## Computed volume per atom, elastic constant C12 and shear modulus for crystals of space group P-43m

The volume per atom, elastic constant C12 and shear modulus shown here for 6 crystals of space group P-43m were not measured but calculated, with MACE-MPA-0+D3(BJ) as implemented in MACE.

| crystal | volume per atom (Å³) | C12 (GPa) | shear modulus (GPa) |
|---|---|---|---|
| Zn3CdTe4 | 30.2 | 43.23 | 17.0 |
| NaSrIn3P4 | 27.4 | 44.39 | 10.7 |
| Zn3CdSe4 | 24.2 | 50.94 | 21.1 |
| Zn3CdS4 | 20.8 | 64.14 | 24.8 |
| Zn3CdO4 | 13.1 | 112.36 | 30.9 |
| Al4AsN3 | 12.6 | 135.50 | 49.7 |

The order of the crystals by elastic constant C12 was the exact reverse of their order by volume per atom. The largest volume per atom in the table was found for Zn3CdTe4 (30.2 Å³), the smallest for Al4AsN3 (12.6 Å³).